Calculated maximum atomic spin moment and maximum gap near the Fermi level of point defects in crystals that contain oxygen

Below are maximum atomic spin moment and maximum gap near the Fermi level for 9 point defects in crystals that contain oxygen, as obtained from calculations with TPSS in VASP 6.6.1. Prior to these calculations, all structures had been relaxed with PBEsol.

```
crystal   crystal structure                                      defect  max. spin moment of an atom (μB)  max. gap near the Fermi level (eV)
NaCoO2             P6_3/mmc                Na vacancy, cell of 31 atoms                             0.116                               1.045
NaHO                 P2_1/m                Na vacancy, cell of 23 atoms                             0.152                               3.449
LuPO4              I4_1/amd                Lu vacancy, cell of 35 atoms                             0.332                               5.947
Mg3CdO4                  Pm                Cd vacancy, cell of 31 atoms                             0.341                               1.889
BaZrO3     cubic perovskite                                     16.7% N                             0.546                               1.730
ZrHf3O8                P2/m  Hf vacancy (site 1 of 2), cell of 23 atoms                             0.585                               3.196
MgTiB2O6                R-3                                      25% Cu                             0.672                               1.541
YScTa2O8                 P2                   W-doped, cell of 24 atoms                             0.744                               3.156
SiO2                   P2_1  Si vacancy (site 1 of 2), cell of 35 atoms                             0.770                               3.807
```

Maximum gap near the Fermi level and maximum atomic spin moment show no consistent connection in these data.